## Ionisation energy, minimum direct gap and electron affinity computed for films with (100) faces

We calculated the ionisation energy, minimum direct gap and electron affinity of 9 films with (100) faces with PW91, using SIESTA 5.4.2. The results are listed below. Before the calculations, each structure was relaxed using PBE.

```
crystal          crystal structure             film  ionisation energy (eV)  minimum direct gap (eV)  electron affinity (eV)
Mg5ZnO6(100)                  C2/m           13.6 Å                   4.189                    1.778                     2.4
SiGe2(100)                  Pmn2_1  6.0 Å, H-capped                   4.745                    1.649                     3.1
Si2PbC3(100)                  Imm2            9.8 Å                   4.920                    0.520                     4.8
CaMg2Sn2S5(100)             I4/mmm            4.0 Å                   4.994                    2.258                     2.8
GaCuS2(100)                 Pmn2_1            7.5 Å                   5.429                    1.384                     4.0
CsClO3(100)                 Pmn2_1           13.1 Å                   5.975                    5.243                     0.7
Ga2InN3(100)                Cmc2_1           10.0 Å                   6.045                    1.253                     4.8
LaAlO3(100)                 I4/mcm           10.8 Å                   6.144                    3.734                     2.4
HfGeO4(100)                   Cmmm           13.2 Å                   7.792                    0.922                     6.9
```

The minimum direct gap ranges from 0.520 eV for Si2PbC3(100) to 5.243 eV for CsClO3(100). The electron affinity and the minimum direct gap tend to move in opposite directions: a larger electron affinity usually comes with a smaller minimum direct gap.

The tendency does not hold for CaMg2Sn2S5(100) and Mg5ZnO6(100). Although CaMg2Sn2S5(100) has a larger electron affinity (2.8 eV against 2.4 eV), its minimum direct gap of 2.258 eV is larger than the 1.778 eV of Mg5ZnO6(100). The 4 crystals that contain oxygen have a mean minimum direct gap of 2.919 eV, the others a mean of 1.413 eV.